Here are 10 elemental crystals. For each one the table gives the density and volume per atom. These are calculated values, from LDA runs in VASP.

| crystal | density (g/cm³) | volume per atom (Å³) |
|---|---|---|
| In (hcp) | 7.60 | 25.10 |
| In (Pm-3n) | 7.52 | 25.35 |
| Sn (Pm-3n) | 7.45 | 26.45 |
| Sn (R-3m) | 6.64 | 29.69 |
| Tl (P6_3/mmc) | 12.47 | 27.21 |
| O (fcc) | 3.69 | 7.21 |
| C (fcc) | 2.90 | 6.87 |
| K (I4_1/amd) | 0.86 | 75.19 |
| In (fcc) | 7.74 | 24.64 |
| H (Fmmm) | 0.11 | 15.73 |

Sorting by density does not sort by volume per atom. In this set they seem unrelated. A useful rule: density equals mean atomic mass over volume per atom. In u and Å³, the factor 1.6605 converts the result to g/cm³. Of all the crystals here, K has the largest volume per atom: 75.19 Å³. At the other end sits C, with 6.87 Å³.